## Exercise: densities of states near the Fermi level of crystals that contain silver

The densities of states near the Fermi level of 17 crystals that contain silver are given below. These values come from calculations with PBE in FLEUR. Before these calculations, all structures had been relaxed with PBEsol. The calculations do not produce the mean atomic mass. That value is fixed by the composition of each crystal.

| crystal | structure | mean atomic mass (u) | DOS within 0.2 eV of the Fermi level (states/eV per atom) |
|---|---|---|---|
| Co5Ni4Ag | P3m1 | 63.7 | 1.01 |
| Sc2HfNbAg4 | Pmm2 | 99.1 | 0.98 |
| Mn3Zn2Ag | Cmmm | 67.2 | 0.90 |
| AgMo7 | Im-3m | 97.4 | 0.88 |
| AgW2 | Fmmm | 158.5 | 0.70 |
| AgAuO2 | P-3m1 | 84.2 | 0.60 |
| NiCu2Ag | P4/mmm | 73.4 | 0.52 |
| AgAu2Sn | P-6m2 | 155.1 | 0.50 |
| Ca2AgSn | Amm2 | 76.7 | 0.48 |
| AgPd2Ge | Heusler | 98.3 | 0.48 |
| AgO | P4_2/mmc | 61.9 | 0.43 |
| AgPd2Sn | F-43m | 109.9 | 0.38 |
| InAg2Sb | P4/mmm | 113.1 | 0.36 |
| Cu2AgSn2 | C2/m | 94.5 | 0.33 |
| AlCuAg2 | I-4m2 | 76.6 | 0.31 |
| AgAu2Sn | R3m | 155.1 | 0.24 |
| Cu3Ag3SnSb | Pmm2 | 94.3 | 0.22 |

Does the density of states near the Fermi level follow the mean atomic mass? For these crystals, no clear pattern emerges. Look at the column for the density of states near the Fermi level. Its largest entry, 1.01 states/eV per atom, is that of Co5Ni4Ag. Its smallest entry, 0.22 states/eV per atom, is that of Cu3Ag3SnSb.